### Values of density of states near the Fermi level and work function in films with (110) faces

The following table gives calculated density of states near the Fermi level and work function for 10 films with (110) faces. The calculations used PW91 as implemented in GPAW 26.7.0. The calculations start from structures that had already been relaxed with PBEsol.

| crystal | crystal structure | film | DOS within 0.2 eV of the Fermi level (states/eV per atom) | work function (eV) |
|---|---|---|---|---|
| Ti(110) | fcc | 10.0 Å | 1.637 | 3.356 |
| In3W2(110) | – | 13 Å, W at the surface | 1.139 | 5.134 |
| Li2MgTl(110) | Heusler | 7.1 Å | 0.361 | 3.580 |
| ZnCu2Hg(110) | Pmmm | 6.4 Å | 0.261 | 4.641 |
| Al3In2(110) | – | 7 Å, In at the surface | 0.505 | 3.933 |
| AlFe(110) | CsCl type | 10.1 Å | 0.981 | 4.605 |
| Ta2In3(110) | – | 13 Å, Ta at the surface | 1.696 | 4.762 |
| In(110) | – | 13 Å, In at the surface | 0.564 | 3.818 |
| Al(110) | – | 7 Å, Al at the surface | 0.392 | 4.022 |
| TaVC2(110) | P4/mmm | 8.6 Å | 0.548 | 3.841 |

Ta2In3(110) shows the highest density of states near the Fermi level in the table (1.696 states/eV per atom), while ZnCu2Hg(110) shows the lowest density of states near the Fermi level (0.261 states/eV per atom). In these crystals, the work function and the density of states near the Fermi level do not appear to be related in any clear way.